# Crystals that contain titanium and their calculated electronic permittivity and band gap

These 6 crystals that contain titanium are listed with their electronic permittivity and band gap, which we calculated with PBEsol+U in VASP. Before these calculations, the structures had been relaxed with r2SCAN.

| crystal | structure | electronic relative permittivity | band gap (eV) |
|---|---|---|---|
| Ba2TiSnO6 | Fm-3m | 5.112 | 2.9 |
| Ba2HfTiO6 | Fm-3m | 5.357 | 2.7 |
| BaTiO3 | Amm2 | 5.445 | 2.7 |
| SrTiO3 | cubic perovskite | 5.630 | 2.3 |
| BaTiO3 | P4mm | 5.697 | 2.2 |
| Zr2TiZn3N6 | P31m | 9.373 | 1.8 |

On the whole, the crystals with a higher electronic permittivity are the ones with a smaller band gap. The highest electronic permittivity belongs to Zr2TiZn3N6, at 9.373, and the lowest electronic permittivity to Ba2TiSnO6, at 5.112.